Computed mean nearest-neighbour distance and surface energy across films with (110) faces

This table gives the mean nearest-neighbour distance and surface energy of 9 films with (110) faces as calculated with PET-OMAD-S in UPET.

| crystal | crystal structure | film | mean nearest-neighbour distance (Å) | surface energy (J/m²) |
|---|---|---|---|---|
| GaP(110) | zinc blende | 21.1 Å | 2.343 | 0.88 |
| TiSi(110) | Pnma | 4.7 Å | 2.459 | 1.99 |
| WAs(110) | I4_1md | 7.1 Å | 2.478 | 1.51 |
| NbW4(110) | I4/mmm | 4.5 Å | 2.571 | 3.12 |
| Ru(110) | fcc | 13.2 Å | 2.589 | 3.17 |
| AlSb(110) | zinc blende | 6.5 Å | 2.656 | 0.62 |
| Li3Cd(110) | Fm-3m | 7.0 Å | 2.769 | 0.57 |
| LiMg2Ga(110) | Heusler | 4.6 Å | 2.834 | 0.61 |
| CsRb3(110) | Fm-3m | 8.0 Å | 4.824 | 0.04 |

Of all crystals in the table, Ru(110) has the highest surface energy, at 3.17 J/m², and CsRb3(110) the lowest, at 0.04 J/m². As a rule, where the surface energy is higher, the mean nearest-neighbour distance is smaller. The tendency does not hold for Ru(110) compared with GaP(110). With 3.17 J/m² its surface energy is higher than the 0.88 J/m² of GaP(110), while its mean nearest-neighbour distance of 2.589 Å is larger than 2.343 Å.